Here you find calculated Fermi velocity, density of states near the Fermi level, elastic constant C11 and density for 9 crystals with the zinc-blende structure. The method is PBEsol, and the program is GPAW.

| crystal | mean Fermi velocity (×10⁵ m/s) | DOS within 0.2 eV of the Fermi level (states/eV per atom) | C11 (GPa) | density (g/cm³) |
|---|---|---|---|---|
| NbC | 5.382 | 0.495 | 297.20 | 6.328 |
| CuSe | 5.460 | 0.779 | 87.13 | 5.976 |
| NiSe | 5.465 | 0.970 | 113.56 | 6.317 |
| TaC | 6.931 | 0.361 | 337.53 | 11.639 |
| InGe | 7.079 | 0.657 | 43.60 | 5.481 |
| GaSi | 7.568 | 0.591 | 60.43 | 3.634 |
| GaGe | 7.652 | 0.582 | 54.37 | 5.036 |
| PtGe | 9.459 | 0.424 | 113.86 | 10.389 |
| PdSi | 9.903 | 0.434 | 98.87 | 5.713 |

Compare the density and elastic constant C11 columns. Mostly, where the density is higher, the elastic constant C11 is higher too. Compare InGe (density 5.481 g/cm³, elastic constant C11 43.60 GPa) with GaSi (density 3.634 g/cm³, elastic constant C11 60.43 GPa). InGe has the higher density, yet the lower elastic constant C11. InGe has the lowest elastic constant C11 of all entries. TaC has the highest elastic constant C11.